The table lists maximum zone-centre phonon frequency without LO shift and volume per atom for 8 crystals that contain yttrium, calculated with MACE-MPA-0 in MACE 0.3.16. The mean atomic mass follows directly from each formula and is not an output of the calculations.

\begin{tabular}{lrrr}
\hline
crystal & max. phonon at Γ, no LO shift (cm⁻¹) & volume per atom (Å³) & mean atomic mass (u) \\
\hline
Sr2YSbO6 (I4/m) & 730 & 14.530 & 48.2 \\
LaYAl2O6 (R3) & 684 & 12.041 & 37.8 \\
YSc2InN4 (I4/mmm) & 543 & 12.710 & 43.7 \\
Y4P2O3 (P-6m2) & 533 & 18.531 & 51.7 \\
YInN2 (R-3m) & 471 & 13.883 & 57.9 \\
YGaIn2Te6 (P-6m2) & 241 & 35.671 & 115.4 \\
YGaAs2 (P3m1) & 225 & 28.711 & 77.1 \\
CaYAgGe (C2/m) & 185 & 25.103 & 77.4 \\
\hline
\end{tabular}

On the whole, the mean atomic mass is lower for crystals whose maximum zone-centre phonon frequency without LO shift is higher. The tendency fails for Sr2YSbO6 compared with LaYAl2O6. Its maximum zone-centre phonon frequency without LO shift is higher (730 cm⁻¹ against 684 cm⁻¹), but its mean atomic mass is higher (48.2 u against 37.8 u). Of all entries, Sr2YSbO6 reaches the highest maximum zone-centre phonon frequency without LO shift, 730 cm⁻¹, while CaYAgGe has the lowest maximum zone-centre phonon frequency without LO shift, 185 cm⁻¹. The 3 crystals that contain oxygen have a mean maximum zone-centre phonon frequency without LO shift of 649 cm⁻¹, the others one of 333 cm⁻¹.